## Computed elastic constant C33, elastic constant C11, transverse speed of sound and elastic constant C12 of crystals of space group I-42m

Listed below are 11 crystals of space group I-42m with their elastic constant C33, elastic constant C11, transverse speed of sound and elastic constant C12, all calculated with PET-OMat-S in UPET 0.3.1.

| crystal | C33 (GPa) | C11 (GPa) | transverse speed of sound (km/s) | C12 (GPa) |
|---|---|---|---|---|
| Al2GaBN4 | 336.1 | 343.90 | 5.9 | 151.4 |
| CaBe3O4 | 126.9 | 256.02 | 3.7 | 114.6 |
| BeCd3O4 | 132.8 | 141.15 | 2.3 | 100.4 |
| GaCu2AgSe4 | 64.7 | 71.86 | 1.5 | 58.6 |
| Zn2AlAgS4 | 87.3 | 90.08 | 2.6 | 56.9 |
| CoCu2PbSe4 | 59.0 | 69.81 | 1.4 | 51.3 |
| InCd2CuS4 | 76.3 | 73.90 | 2.1 | 49.0 |
| GaAgHg2S4 | 65.8 | 68.23 | 1.7 | 47.2 |
| In2CdSnP4 | 83.5 | 84.58 | 2.6 | 43.0 |
| TiCdCu2Te4 | 61.1 | 56.85 | 1.5 | 41.1 |
| CoCu2GeTe4 | 45.4 | 51.64 | 1.5 | 33.6 |

- Crystals with a higher transverse speed of sound mostly have a higher elastic constant C33 as well, though not without exceptions.
- Zn2AlAgS4 and BeCd3O4 run against this tendency: Zn2AlAgS4 has the higher transverse speed of sound of the two (2.6 km/s against 2.3 km/s), yet its elastic constant C33 is lower (87.3 GPa against 132.8 GPa).
- Splitting the table, the 5 crystals that contain copper average 1.6 km/s in transverse speed of sound, while the others average 3.1 km/s.
- Among all entries, Al2GaBN4 shows the highest transverse speed of sound (5.9 km/s) and CoCu2PbSe4 the lowest (1.4 km/s).